# Crystals of space group P4/mcc that contain oxygen: volume per atom, lattice parameter c and formation energy

The table gives calculated values of the volume per atom, lattice parameter c and formation energy for 10 crystals of space group P4/mcc that contain oxygen. The calculations were done in SevenNet 0.13.0 with SevenNet-l3i5.

| crystal | volume per atom (Å³) | c (Å) | formation energy (eV/atom) |
|---|---|---|---|
| Sr2ZrSnO6 | 14.1 | 8.4176 | -2.73 |
| ZrTiPb2O6 | 13.6 | 8.3055 | -2.34 |
| Sr2ZrTiO6 | 13.4 | 8.2570 | -3.17 |
| Sr2HfTiO6 | 13.1 | 8.1788 | -3.25 |
| Sr2TiSnO6 | 13.0 | 8.1552 | -2.67 |
| Sr2TaGaO6 | 12.8 | 8.0663 | -2.74 |
| Ca2ZrTiO6 | 12.6 | 8.1457 | -3.13 |
| Sr2TaAlO6 | 12.3 | 8.0057 | -3.03 |
| La2ScAlO6 | 12.3 | 8.0538 | -3.37 |
| Mg2ZrTiO6 | 11.8 | 7.8696 | -2.66 |

The largest lattice parameter c is found for Sr2ZrSnO6 and the smallest for Mg2ZrTiO6, with values of 8.4176 Å and 7.8696 Å. On the whole, the volume per atom tends to be larger where the lattice parameter c is larger.

Ca2ZrTiO6 departs from this tendency: its lattice parameter c is larger than that of Sr2TaGaO6 (8.1457 Å against 8.0663 Å), yet its volume per atom is smaller (12.6 Å³ against 12.8 Å³). For Mg2ZrTiO6 7.8696 Å, Ca2ZrTiO6 8.1457 Å, Sr2ZrTiO6 8.2570 Å, where only one element is replaced by the next one down its group, the lattice parameter c goes up with each step.